# Films with (001) faces: mean nearest-neighbour distance and surface energy

SevenNet 0.13.0 calculations with SevenNet-l3i5 gave the mean nearest-neighbour distance and surface energy of the 8 films with (001) faces tabulated below.

```
crystal      crystal structure    film  mean nearest-neighbour distance (Å)  surface energy (J/m²)
FeCoNi(001)               P2/m   6.1 Å                                2.448                   1.88
LaSi(001)                 Pnma   8.9 Å                                2.748                   0.83
Ti2O3(001)                Pnma   8.2 Å                                1.946                   1.45
Fe4Co(001)              I4/mmm  21.4 Å                                2.420                   2.63
ZrNb(001)               P2_1/m  17.0 Å                                2.795                   1.54
RuSi(001)                P2_13   9.4 Å                                2.426                   1.81
ZnWO4(001)                P2/c   7.5 Å                                1.890                   1.01
CrP(001)                  Pnma   8.9 Å                                2.282                   1.90
```

The mean nearest-neighbour distance is largest for ZrNb(001) and smallest for ZnWO4(001), at 2.795 Å and 1.890 Å. Knowing the surface energy says little here about the mean nearest-neighbour distance.